**Bulk modulus, elastic constant C13, effective hole mass and effective electron mass for a set of crystals that contain oxygen**

The table lists the bulk modulus, elastic constant C13, effective hole mass and effective electron mass of 11 crystals that contain oxygen. All values were calculated with PBE in CP2K 2026.2.

```
crystal             bulk modulus (GPa)  C13 (GPa)  hole mass (mₑ)  electron mass (mₑ)
ZrPbSeO2 (P4/mmm)                  101      27.06            0.18               0.136
Bi2SeO2 (I4/mmm)                    75      38.25            0.47               0.148
CaZnO2 (P-6m2)                     100      64.56            1.16               0.193
MgSnO3 (R-3)                       132      64.29            2.02               0.258
HfTiPb2O6 (P4/mmm)                 168     104.00            0.44               0.267
AlInO3 (R3c)                       165      77.64            2.69               0.270
SiGeO4 (I-4m2)                     186     130.06            2.63               0.362
ScInO3 (R3c)                       159     104.18            1.80               0.395
Lu2O3 (P-3m1)                      149     100.14            0.86               0.404
Ba2NbAlO6 (P4/mmm)                 148      96.27            1.43               0.416
CsLiTeO4 (I-4)                      23      13.06            2.88               0.873
```

There is a tendency for the elastic constant C13 to increase with the bulk modulus. Compare AlInO3 and Lu2O3. The bulk modulus is 165 GPa for AlInO3 and 149 GPa for Lu2O3. The elastic constant C13 of AlInO3, 77.64 GPa, is nevertheless lower than that of Lu2O3, 100.14 GPa. The elastic constant C13 is highest for SiGeO4 and lowest for CsLiTeO4.

Calculations of this kind do not establish that all these crystals can be made. Some of them exist only on paper.